Crystals that contain zirconium: formation energy and mean nearest-neighbour distance

For this comparison I took 9 crystals that contain zirconium and calculated their formation energy and mean nearest-neighbour distance with r2SCAN, using VASP 6.6.1.

<table>
<tr><th>crystal</th><th>formation energy (eV/atom)</th><th>mean nearest-neighbour distance (Å)</th></tr>
<tr><td>Zr3HfN4 (P-6m2)</td><td>-1.95</td><td>2.28</td></tr>
<tr><td>Ba3ZrTi2Se9 (P4mm)</td><td>-1.73</td><td>2.71</td></tr>
<tr><td>ZrHf3C3O (Pmmm)</td><td>-1.62</td><td>2.28</td></tr>
<tr><td>Zr3HfSe8 (Cmmm)</td><td>-1.19</td><td>2.80</td></tr>
<tr><td>ZrHf5N2 (C2)</td><td>-1.08</td><td>2.23</td></tr>
<tr><td>Zr5AuSn3 (P6_3/mcm)</td><td>-0.66</td><td>2.91</td></tr>
<tr><td>ZrTi2NbSi8 (Amm2)</td><td>-0.53</td><td>2.51</td></tr>
<tr><td>ZrTi2TaSi8 (Amm2)</td><td>-0.49</td><td>2.51</td></tr>
<tr><td>ZrTi2VSi8 (Amm2)</td><td>-0.47</td><td>2.49</td></tr>
</table>

The formation energies range from -1.95 eV/atom for Zr3HfN4 up to -0.47 eV/atom for ZrTi2VSi8. I looked for a link between the formation energy and the mean nearest-neighbour distance in these crystals and did not find a clear one. Splitting the table in two, I get a mean formation energy of -0.50 eV/atom for the 3 crystals that contain silicon and of -1.37 eV/atom for the rest. The formation energy goes up and down as one element moves down its group: ZrTi2VSi8 -0.47 eV/atom, ZrTi2NbSi8 -0.53 eV/atom, ZrTi2TaSi8 -0.49 eV/atom.